**Results for crystals of the CsCl type that contain ruthenium: lattice parameter a, Drude plasma energy, Young's modulus and elastic constant C44**

Using VASP at the PBE level, we calculated the lattice parameter a, Drude plasma energy, Young's modulus and elastic constant C44 of 6 crystals of the CsCl type that contain ruthenium. The results are tabulated below.

```
crystal	a (Å)	Drude plasma energy (eV)	Young's modulus (GPa)	C44 (GPa)
AlRu	3.0033	7.7	274	125.5
GaRu	3.0288	7.3	239	109.4
TiRu	3.0797	4.7	279	87.2
HfRu	3.2414	4.2	254	79.8
ZrRu	3.2697	4.7	210	63.8
ScRu	3.2132	7.3	146	44.3
```

Sorting the table by Young's modulus shows the elastic constant C44 generally increasing as well, with some exceptions. For TiRu and AlRu the pattern is reversed: TiRu has the higher Young's modulus (279 GPa vs 274 GPa) but the lower elastic constant C44 (87.2 GPa vs 125.5 GPa).